Films with (11-20) faces that contain titanium and their calculated work function and density of states near the Fermi level

The table below lists the work function and density of states near the Fermi level of 10 films with (11-20) faces that contain titanium, all calculated with r2SCAN in VASP. Before these calculations, the structures were relaxed with a different method, PBE.

<table>
<tr><th>crystal</th><th>crystal structure</th><th>film</th><th>work function (eV)</th><th>DOS within 0.2 eV of the Fermi level (states/eV per atom)</th></tr>
<tr><td>Ti(11-20)</td><td>P6/mmm</td><td>9.1 Å</td><td>4.47</td><td>1.47</td></tr>
<tr><td>Ti2SnC(11-20)</td><td>P6_3/mmc</td><td>6.3 Å</td><td>3.61</td><td>0.79</td></tr>
<tr><td>TiNb2MoN4(11-20)</td><td>P-6m2</td><td>5.8 Å</td><td>3.65</td><td>0.62</td></tr>
<tr><td>TiNbAlC(11-20)</td><td>P-6m2</td><td>6.2 Å</td><td>3.37</td><td>0.61</td></tr>
<tr><td>TiNbN2(11-20)</td><td>P3m1</td><td>6.4 Å</td><td>3.42</td><td>0.53</td></tr>
<tr><td>ZrTi3N4(11-20)</td><td>R-3m</td><td>7.7 Å</td><td>2.74</td><td>0.47</td></tr>
<tr><td>Ti4C3N(11-20)</td><td>R-3m</td><td>6.1 Å</td><td>3.44</td><td>0.45</td></tr>
<tr><td>ZrTiN2(11-20)</td><td>P-6m2</td><td>9.2 Å</td><td>3.68</td><td>0.45</td></tr>
<tr><td>Hf2Ti2CN3(11-20)</td><td>R-3m</td><td>7.8 Å</td><td>3.27</td><td>0.45</td></tr>
<tr><td>ZrTiC2(11-20)</td><td>R-3m</td><td>4.8 Å</td><td>3.69</td><td>0.44</td></tr>
</table>

The work function and the density of states near the Fermi level do not appear to be related in any clear way here. If we take the 6 crystals that contain nitrogen, their work function averages 3.37 eV. For the rest of the table the average is 3.79 eV. Of all the crystals in the table, Ti(11-20) has the largest work function, 4.47 eV, and ZrTi3N4(11-20) the smallest, 2.74 eV.